The densities of states near the Fermi level in the following table were computed in VASP 6.6.1 with revTPSS, for 8 crystals of two elements. The relaxation of the structures was done separately, with r2SCAN, before these calculations. The mean atomic mass in the table is not a result of the calculations. It follows directly from the formula.

```
crystal  structure  DOS within 0.2 eV of the Fermi level (states/eV per atom)  mean atomic mass (u)
Nb3Al        Pm-3n                                                        1.6                 76.43
Ru2Si     P6_3/mmc                                                        1.3                 76.74
CuRh          Cmmm                                                        1.3                 83.23
Ni3Mo         Pmmn                                                        0.8                 68.01
Ni3Se4        C2/m                                                        0.6                 70.28
MoB           Cmcm                                                        0.4                 53.38
GaSi         I-4m2                                                        0.4                 48.90
Si5C         I-4m2                                                        0.1                 25.41
```

Nb3Al has the highest density of states near the Fermi level in the table, 1.6 states/eV per atom, and Si5C the lowest, 0.1 states/eV per atom. Crystals with a higher density of states near the Fermi level mostly have a higher mean atomic mass as well. Nb3Al and CuRh go against this. The density of states near the Fermi level of Nb3Al is higher (1.6 states/eV per atom against 1.3 states/eV per atom), but its mean atomic mass is lower than that of CuRh (76.43 u against 83.23 u).